The table below lists the defect formation energy, maximum shift of a host atom and outward shift of the neighbours of 12 point defects in crystals that contain gallium, calculated with MACE-MPA-0+D3(BJ) in MACE.

```
crystal     crystal structure                                                                                        defect  defect formation energy (eV)  max. shift of a host atom (Å)  mean outward shift of neighbours (Å)
GaSe                    P-6m2                                                    Ga vacancy (site 1 of 2), cell of 31 atoms                          1.27                          1.176                                -0.563
GaInO3                     Cm                                                     O vacancy (site 2 of 6), cell of 29 atoms                          3.02                          0.483                                -0.356
AgGaS2                  I-42d                                                                  Ag vacancy, cell of 31 atoms                          0.69                          0.194                                -0.172
GaTe                     C2/m                                             Ga-on-Te antisite (site 2 of 3), cell of 36 atoms                          0.97                          0.224                                -0.149
GaInN2                    R3m                                           N vacancy (next to 1 Ga and 3 In), cell of 27 atoms                          1.04                          0.225                                -0.137
Ga2O3                    C2/m                                                     O vacancy (site 3 of 3), cell of 29 atoms                          1.42                          0.385                                -0.047
Ga4TeSeS2                   –                                                     S-on-Se antisite, sheet, cell of 32 atoms                         -0.24                          0.042                                -0.035
GaInAs2                  P3m1                                   Ga-on-As antisite (next to 1 Ga and 3 In), cell of 32 atoms                          1.22                          0.100                                -0.025
Al5GaAs6                 Pmm2                                             Ga-on-As antisite (site 4 of 4), cell of 24 atoms                          2.09                          0.067                                 0.061
Ga5InTe6                   Cm                                             In-on-Ga antisite (site 2 of 5), cell of 36 atoms                          0.31                          0.227                                 0.137
Al2Ga3InN6                 Cm                                                    Al vacancy (site 2 of 2), cell of 35 atoms                          8.66                          0.295                                 0.202
Ga4Te3Se                 P3m1  Se-on-Ga antisite (site 4 of 4), +2.25% biaxial strain in the (0001) plane, cell of 32 atoms                          1.32                          1.181                                 0.228
```

No clear relation between outward shift of the neighbours and defect formation energy shows up in this table. The outward shift of the neighbours ranges from -0.563 Å for the Ga vacancy in GaSe to 0.228 Å for the Se-on-Ga antisite in Ga4Te3Se.

All defects considered here are neutral. Their energies refer to exchanging atoms with the pure elements.